## A table of volume per atom and minimum optical phonon frequency for crystals of three elements

Below you will find 10 crystals of three elements. Their volume per atom and minimum optical phonon frequency were calculated with r2SCAN, and the unnamed code was the program used.

```
crystal            volume per atom (Å³)  min. optical phonon at Γ (cm⁻¹)
WSiGe (P3_212)                     14.2                              129
InAlSb2 (R3m)                      32.2                               43
MgHg4Se5 (I-4m2)                   28.9                               15
TiAlAg2 (P4/mmm)                   16.6                               89
ZrTi3Ge2 (I4mm)                    17.2                              117
CsRe2P2 (I4/mmm)                   22.6                               62
K2Na3I5 (I4/mmm)                   38.4                               23
BaZn2As2 (I4/mmm)                  23.1                               63
Cd3TeSe2 (Cmc2_1)                  30.9                               32
AlCoAg2 (P4/mmm)                   14.5                               87
```

A quick scan shows that the minimum optical phonon frequency ranges from 15 cm⁻¹ for MgHg4Se5 up to 129 cm⁻¹ for WSiGe. One trend stands out: when the minimum optical phonon frequency is higher, the volume per atom is in most cases smaller. Not every pair follows it. Compare InAlSb2 and MgHg4Se5: the minimum optical phonon frequency of InAlSb2 is 43 cm⁻¹, that of MgHg4Se5 is 15 cm⁻¹, but for the volume per atom we find 32.2 Å³ for InAlSb2 and 28.9 Å³ for MgHg4Se5, so the volume per atom of InAlSb2 is larger.